Calculations with HSE06@PBE in GPAW 26.7.0 supplied the electron affinity, minimum direct gap and ionisation energy for the 7 films with (101) faces listed here. The geometries were not optimised in these calculations but taken from an earlier relaxation with r2SCAN.

```
crystal       crystal structure    film  electron affinity (eV)  minimum direct gap (eV)  ionisation energy (eV)
InTlTe2(101)             I4/mcm  10.9 Å                   3.808                      1.7                     5.2
GeO2(101)                rutile  12.1 Å                   5.014                      3.6                     8.6
Na4SeS(101)              P4/mmm   7.7 Å                   1.578                      3.1                     4.7
PtS(101)               P4_2/mmc  12.1 Å                   4.846                      1.6                     6.2
ZnGa2S4(101)              I-42m  18.6 Å                   4.059                      3.0                     7.1
RbInTe2(101)             I4/mcm  11.3 Å                   3.058                      2.2                     5.2
TlS(101)                 I4/mcm   7.7 Å                   3.462                      2.2                     5.5
```

In this table, the minimum direct gap and the ionisation energy show no clear relation to each other. Of all the entries, GeO2(101) shows the largest minimum direct gap and PtS(101) the smallest: 3.6 eV against 1.6 eV.